Listed below are the volume per atom and density of 14 crystals of space group P4/mmm that contain cobalt, as calculated with PBE in VASP. No calculation is involved in the mean atomic mass. It is fixed by the formula.

| crystal | mean atomic mass (u) | volume per atom (Å³) | density (g/cm³) |
|---|---|---|---|
| Mg3Co2C | 33.80 | 21.2 | 2.64 |
| Co | 58.93 | 12.9 | 7.57 |
| Al4FeCo3 | 42.57 | 11.6 | 6.08 |
| Al3FeCo2 | 42.44 | 11.7 | 6.04 |
| CoNi3Si8 | 38.31 | 13.2 | 4.82 |
| Al3CoNi2 | 42.88 | 12.0 | 5.95 |
| AlCo | 42.96 | 11.6 | 6.15 |
| Co3NiSi8 | 38.35 | 12.9 | 4.94 |
| Al4CoNi3 | 42.87 | 12.0 | 5.92 |
| CoH3 | 15.49 | 8.6 | 3.00 |
| Al4Fe3Co | 41.80 | 11.8 | 5.88 |
| Al6CoRu5 | 60.51 | 13.3 | 7.56 |
| CoRu3Si4 | 59.31 | 12.3 | 8.03 |
| Al5Co3Ru2 | 51.38 | 12.5 | 6.84 |

- Looking at the volume per atom column, the values range from 8.6 Å³ for CoH3 up to 21.2 Å³ for Mg3Co2C.
- The mean atomic mass does not follow the volume per atom in any clear way in this set.
- A similar volume per atom does not guarantee a similar mean atomic mass. CoNi3Si8 and Al6CoRu5 have 13.2 Å³ and 13.3 Å³, but 38.31 u and 60.51 u.